We calculate the volume per atom, formation energy and density of states near the Fermi level of 10 crystals that contain antimony with PBEsol, using ABINIT, and collect the values in the table below.

| crystal | volume per atom (Å³) | formation energy (eV/atom) | DOS within 0.2 eV of the Fermi level (states/eV per atom) |
|---|---|---|---|
| Cu3SbTe4 (P-43m) | 23.897 | 0.063 | 0.5 |
| Mg2Sb (antifluorite) | 26.794 | -0.155 | 0.7 |
| AlB2Sb2P (I-4m2) | 18.555 | 0.288 | 0.2 |
| GaSbP2 (R3m) | 25.276 | 0.059 | 0.2 |
| Ga3SbP4 (I-42m) | 22.261 | -0.079 | 0.3 |
| Ga2SbP (P4/mmm) | 20.072 | 0.096 | 0.5 |
| ZnNiSb (half-Heusler) | 16.752 | -0.238 | 0.4 |
| BSbAsP (R3m) | 18.083 | -0.010 | 0.2 |
| Al2InSbP2 (P3m1) | 24.482 | -0.237 | 0.2 |
| SnSb (rock salt) | 28.240 | -0.037 | 0.4 |

We find no clear link between the formation energy and the volume per atom in this set. Of all entries, AlB2Sb2P reaches the highest formation energy (0.288 eV/atom), while ZnNiSb shows the lowest (-0.238 eV/atom).